**Computed formation energy and mean nearest-neighbour distance of crystals of space group P6_3/mmc**

This table gives the formation energy and mean nearest-neighbour distance of 9 crystals of space group P6_3/mmc. The values come from SCAN calculations run in VASP.

```
crystal,formation energy (eV/atom),mean nearest-neighbour distance (Å)
CaHCl,-1.681,2.467
Ta2Ga,-0.176,2.666
ZrRu2,-0.476,2.678
CaHBr,-1.526,2.541
CaHI,-1.267,2.662
ZrAlNi2,-0.725,2.492
NaLiO,-1.690,2.100
NbIr3,-0.759,2.695
ScRu2,-0.481,2.663
```

Ta2Ga has the highest formation energy, with -0.176 eV/atom. NaLiO has the lowest, with -1.690 eV/atom. The formation energy and the mean nearest-neighbour distance tend to rise together. Where the formation energy is higher, the mean nearest-neighbour distance is mostly larger too. Ta2Ga and NbIr3 go against this tendency. Ta2Ga has the higher formation energy of the two (-0.176 eV/atom against -0.759 eV/atom). Yet its mean nearest-neighbour distance is smaller (2.666 Å against 2.695 Å). A mean formation energy of -1.491 eV/atom holds for the 3 crystals that contain calcium. The remaining crystals give a mean of -0.718 eV/atom. Consider the series CaHCl -1.681 eV/atom, CaHBr -1.526 eV/atom, CaHI -1.267 eV/atom. One element moves down its group, and the formation energy rises at every step.